# Fermi velocity and mean nearest-neighbour distance of crystals of the Cu3Au type

All Fermi velocity and mean nearest-neighbour distance values in the following table come from PBE calculations in Quantum ESPRESSO 7.5. The table covers 10 crystals of the Cu3Au type.

| crystal | mean Fermi velocity (×10⁵ m/s) | mean nearest-neighbour distance (Å) |
|---|---|---|
| MgAg3 | 12.78 | 2.94 |
| Nb3Si | 2.98 | 2.88 |
| AgPt3 | 4.11 | 2.83 |
| PtW3 | 6.09 | 2.82 |
| TiRh3 | 4.02 | 2.72 |
| Cu3Pt | 5.19 | 2.63 |
| Ni3Pt | 2.57 | 2.58 |
| Co3W | 2.37 | 2.54 |
| Ni3Si | 1.62 | 2.48 |
| Mn3Ni | 2.81 | 2.47 |

A larger mean nearest-neighbour distance tends to come with a higher Fermi velocity here, although the pattern is not strict. Compare Nb3Si with Cu3Pt: with mean nearest-neighbour distance values of 2.88 Å and 2.63 Å, the mean nearest-neighbour distance of Nb3Si is larger. Its Fermi velocity, however, is lower, at 2.98 ×10⁵ m/s against 5.19 ×10⁵ m/s. Of all entries, MgAg3 has the largest mean nearest-neighbour distance, at 2.94 Å, and Mn3Ni the smallest, at 2.47 Å.